Density, volume per atom and formation energy of crystals that contain nickel

For 16 crystals that contain nickel, we worked out the density, volume per atom and formation energy. The method was PBEsol, and the program was VASP 6.6.1. The table shows the values. Unlike the other columns, the mean atomic mass is not calculated. It is taken from the formula.

\begin{tabular}{lrrrrr}
\hline
crystal & structure & density (g/cm³) & volume per atom (Å³) & formation energy (eV/atom) & mean atomic mass (u) \\
\hline
FeCoNiPd & Pmm2 & 9.854 & 11.792 & 0.027 & 70.0 \\
FeNiCu5Pt & Amm2 & 10.996 & 11.842 & 0.013 & 78.4 \\
NiSi & rock salt & 5.606 & 12.853 & -0.037 & 43.4 \\
Ni4Bi3Sb & P-6m2 & 11.113 & 18.370 & -0.115 & 122.9 \\
CaZn5CdNi5 & P3m1 & 7.478 & 14.302 & -0.118 & 64.4 \\
Fe2CoNi2Pt3 & Pmm2 & 14.411 & 12.578 & -0.156 & 109.2 \\
Al4Ni & I4/m & 3.861 & 14.332 & -0.177 & 33.3 \\
Y2MgNiCu & Cmmm & 5.338 & 20.178 & -0.312 & 64.9 \\
ErNi4Au & F-43m & 12.396 & 13.374 & -0.332 & 99.8 \\
Ni3Pt3Sn2 & P-4m2 & 14.409 & 14.387 & -0.345 & 124.8 \\
La2ZnGaNi8 & P-6m2 & 8.508 & 14.353 & -0.374 & 73.5 \\
Ni3Pt3Si5Ge & Pm & 10.251 & 13.153 & -0.532 & 81.2 \\
GdY3Ni4Sb4 & P-43m & 7.677 & 20.653 & -0.947 & 95.5 \\
NiSnO3 & R3c & 6.875 & 10.888 & -1.319 & 45.1 \\
BaSrNiBiO6 & F-43m & 7.421 & 13.171 & -1.747 & 58.9 \\
Mg2FeNiF8 & Immm & 3.890 & 11.210 & -2.652 & 26.3 \\
\hline
\end{tabular}

In the table, the density ranges from 3.861 g/cm³ for Al4Ni to 14.411 g/cm³ for Fe2CoNi2Pt3. So Fe2CoNi2Pt3 has the highest density and Al4Ni the lowest density. Crystals with a higher mean atomic mass mostly have a higher density as well. This is a trend, not a strict rule. Y2MgNiCu and NiSnO3 go against this trend. The mean atomic mass of Y2MgNiCu is higher (64.9 u against 45.1 u). But its density is lower (5.338 g/cm³ against 6.875 g/cm³). The atoms of Y2MgNiCu are heavier than those of NiSnO3. Still, Y2MgNiCu has the lower density. This is because each atom takes more space, 20.178 Å³ against 10.888 Å³. The 4 crystals that contain platinum have a mean density of 12.517 g/cm³. For the rest, the mean is 7.501 g/cm³.